Density of states near the Fermi level and work function for films with (001) faces

Using PBEsol as implemented in GPAW 26.7.0, the density of states near the Fermi level and work function were calculated for 7 films with (001) faces. The results are shown below. Before these calculations, the structures were relaxed with a different method, PBE.

| crystal | crystal structure | film | DOS within 0.2 eV of the Fermi level (states/eV per atom) | work function (eV) |
|---|---|---|---|---|
| YBi(001) | rock salt | 9.5 Å | 0.15 | 3.9 |
| Fe(001) | – | 9 Å, Fe at the surface | 0.89 | 4.4 |
| VB(001) | Cmcm | 5.9 Å | 0.50 | 4.1 |
| SrCaSi2(001) | – | 8 Å, Sr at the surface | 0.47 | 2.8 |
| BaSn(001) | Cmcm | 9.4 Å | 0.95 | 3.0 |
| Cu5Au(001) | P2/m | 12.8 Å | 0.28 | 4.5 |
| AuSb2(001) | Pa-3 | 13.6 Å | 0.40 | 4.3 |

Knowing the work function of a crystal here tells us little about its density of states near the Fermi level. The density of states near the Fermi level ranges from 0.15 states/eV per atom for YBi(001) up to 0.95 states/eV per atom for BaSn(001).